A comparison of crystals of space group R3 by bulk modulus and transverse speed of sound

This table contains 10 crystals of space group R3 together with their bulk modulus and transverse speed of sound. None of the values were taken from elsewhere, since I calculated all of them with SevenNet-0 in SevenNet.

| crystal | bulk modulus (GPa) | transverse speed of sound (km/s) |
|---|---|---|
| AlGa2InO6 | 184.7 | 3.55 |
| Ni3SeO6 | 153.0 | 3.46 |
| Al2GeSnO6 | 157.8 | 3.46 |
| Co4Se3S5 | 108.0 | 2.91 |
| Ti2MnSnO6 | 120.1 | 2.86 |
| Co4Se5S3 | 108.6 | 2.70 |
| Co4Se7S | 110.9 | 2.48 |
| ScFeBi2O6 | 79.2 | 2.29 |
| Mg2SiGeSe6 | 60.8 | 1.72 |
| CsInPb2F6 | 16.7 | 1.02 |

As far as I can see, the transverse speed of sound tends to be higher where the bulk modulus is higher, with some exceptions. I noticed at least one case that does not fit. With 110.9 GPa, the bulk modulus of Co4Se7S is higher than the 108.0 GPa of Co4Se3S5, but the transverse speed of sound of Co4Se7S is lower, at 2.48 km/s against 2.91 km/s. I split the table into the 5 crystals that contain oxygen and the rest. The first group has a mean bulk modulus of 139.0 GPa, the second one of 81.0 GPa. I found the highest bulk modulus for AlGa2InO6, at 184.7 GPa, while the lowest belongs to CsInPb2F6, at 16.7 GPa.